# Density and volume per atom of crystals that contain silver

For 9 crystals that contain silver, density and volume per atom were computed using PBEsol in VASP, and the results are collected below. Unlike the other columns, the mean atomic mass needs no calculation, only the formula.

| crystal | structure | mean atomic mass (u) | density (g/cm³) | volume per atom (Å³) |
|---|---|---|---|---|
| Li4AgF5 | I4/mmm | 23 | 3.654 | 10.48 |
| Al12NiAgRh2 | I4/mmm | 44 | 4.820 | 14.99 |
| Li2Al3AgTe6 | P31m | 81 | 5.132 | 26.11 |
| AgSbSe2 | P3m1 | 97 | 5.563 | 28.92 |
| GaAgTeSe | I2_12_12_1 | 96 | 5.913 | 26.97 |
| NaLu2AgO4 | I-4m2 | 68 | 8.769 | 12.89 |
| NiCu2Ag3Sn2 | R3m | 93 | 9.721 | 15.95 |
| NiCuAg4Sn2 | P-4m2 | 99 | 10.005 | 16.41 |
| In2Cu2Ag2Au3 | P3m1 | 129 | 12.924 | 16.61 |

- Sorting by volume per atom puts the crystals roughly, but not strictly, in order of rising mean atomic mass.
- Not every pair fits. Li2Al3AgTe6 has 26.11 Å³ for the volume per atom and NiCuAg4Sn2 has 16.41 Å³, but the mean atomic mass of Li2Al3AgTe6 (81 u) is lower than that of NiCuAg4Sn2 (99 u).
- The volume per atom ranges from 10.48 Å³ for Li4AgF5 to 28.92 Å³ for AgSbSe2.